### Computed Fermi velocity and density of states near the Fermi level for a set of crystals that contain copper

Using LDA calculations run in ABINIT, the Fermi velocity and density of states near the Fermi level were determined for 6 crystals that contain copper. The results are shown below. The crystal structures were not relaxed with the method used for the properties but, in a preceding step, with PBE. Unlike the other columns, the mean atomic mass does not come from the calculations. It is fixed by the formula of each crystal.

```json
[
  {"crystal": "CaCuO2", "structure": "P4/mmm", "mean atomic mass (u)": 34, "mean Fermi velocity (×10⁵ m/s)": 6.50, "DOS within 0.2 eV of the Fermi level (states/eV per atom)": 0.18},
  {"crystal": "AlCoCu2", "structure": "P2/m", "mean atomic mass (u)": 53, "mean Fermi velocity (×10⁵ m/s)": 3.73, "DOS within 0.2 eV of the Fermi level (states/eV per atom)": 0.58},
  {"crystal": "AlCu", "structure": "CsCl type", "mean atomic mass (u)": 45, "mean Fermi velocity (×10⁵ m/s)": 9.20, "DOS within 0.2 eV of the Fermi level (states/eV per atom)": 0.35},
  {"crystal": "CdCuO2", "structure": "P4/mmm", "mean atomic mass (u)": 52, "mean Fermi velocity (×10⁵ m/s)": 5.88, "DOS within 0.2 eV of the Fermi level (states/eV per atom)": 0.21},
  {"crystal": "CoCu2Sn", "structure": "P4/mmm", "mean atomic mass (u)": 76, "mean Fermi velocity (×10⁵ m/s)": 3.44, "DOS within 0.2 eV of the Fermi level (states/eV per atom)": 0.73},
  {"crystal": "Cu2PBr", "structure": "R3m", "mean atomic mass (u)": 59, "mean Fermi velocity (×10⁵ m/s)": 4.36, "DOS within 0.2 eV of the Fermi level (states/eV per atom)": 0.51}
]
```

Among all entries, the highest Fermi velocity is found for AlCu and the lowest Fermi velocity for CoCu2Sn, with values of 9.20 ×10⁵ m/s and 3.44 ×10⁵ m/s respectively. In these crystals, a higher mean atomic mass generally goes along with a lower Fermi velocity. The trend does not hold for every pair. For AlCu the mean atomic mass is 45 u, higher than the 34 u of CaCuO2, but the Fermi velocity of AlCu is 9.20 ×10⁵ m/s, which is higher than the 6.50 ×10⁵ m/s found for CaCuO2.